For 8 crystals of space group P4/mmm that contain sulfur we ran SevenNet-l3i5 calculations in SevenNet 0.13.0. The table shows the resulting bulk modulus and shear modulus.

| crystal | bulk modulus (GPa) | shear modulus (GPa) |
|---|---|---|
| Mg3ZnSe3S | 69 | 34.95 |
| Mg3ZnSe2S2 | 73 | 37.44 |
| Eu2TeS | 37 | 24.25 |
| K2TaNbS6 | 75 | 31.85 |
| NbSF2 | 96 | 39.01 |
| CaYAsS | 62 | 36.83 |
| Mg4Te2SeS | 51 | 27.52 |
| Hg4Te2SeS | 50 | 13.70 |

If you compare pairs of crystals, the one with the higher shear modulus mostly also has the higher bulk modulus. The tendency does not hold for CaYAsS and K2TaNbS6. The shear modulus of CaYAsS is 36.83 GPa and that of K2TaNbS6 is 31.85 GPa, but the bulk modulus of CaYAsS (62 GPa) is lower than that of K2TaNbS6 (75 GPa). The 3 crystals that contain tellurium have a mean bulk modulus of 46 GPa. For the others the mean is 75 GPa.

These results say nothing about whether each crystal can be made. A few of them exist only on paper.